**Calculated minimum direct gap, mean nearest-neighbour distance and effective hole mass of crystals of space group Amm2 that contain sulfur**

The table gives the minimum direct gap, mean nearest-neighbour distance and effective hole mass calculated for 8 crystals of space group Amm2 that contain sulfur. The calculations were performed with VASP 6.6.1 at the PBE level.

| crystal | minimum direct gap (eV) | mean nearest-neighbour distance (Å) | hole mass (mₑ) |
|---|---|---|---|
| MgCd2HgS4 | 0.8 | 2.524 | 0.29 |
| Zr3HfS8 | 0.9 | 2.546 | 0.39 |
| MgZnCd2S2O2 | 1.1 | 2.147 | 0.44 |
| KHf2AlS5O | 1.3 | 2.307 | 0.88 |
| CsHf2AlS5O | 1.4 | 2.321 | 0.88 |
| RbHf2AlS5O | 1.3 | 2.313 | 0.88 |
| Na2LiS3 | 1.7 | 2.472 | 0.93 |
| RbNa2S3 | 1.6 | 2.581 | 1.95 |

A tendency for the effective hole mass to be larger in crystals whose minimum direct gap is larger can be seen in the table. A deviation is observed for Na2LiS3 compared with RbNa2S3. Its minimum direct gap is larger (1.7 eV against 1.6 eV), but its effective hole mass (0.93 mₑ) is smaller than that of RbNa2S3 (1.95 mₑ). The largest effective hole mass in the table is found for RbNa2S3 (1.95 mₑ), and the smallest for MgCd2HgS4 (0.29 mₑ).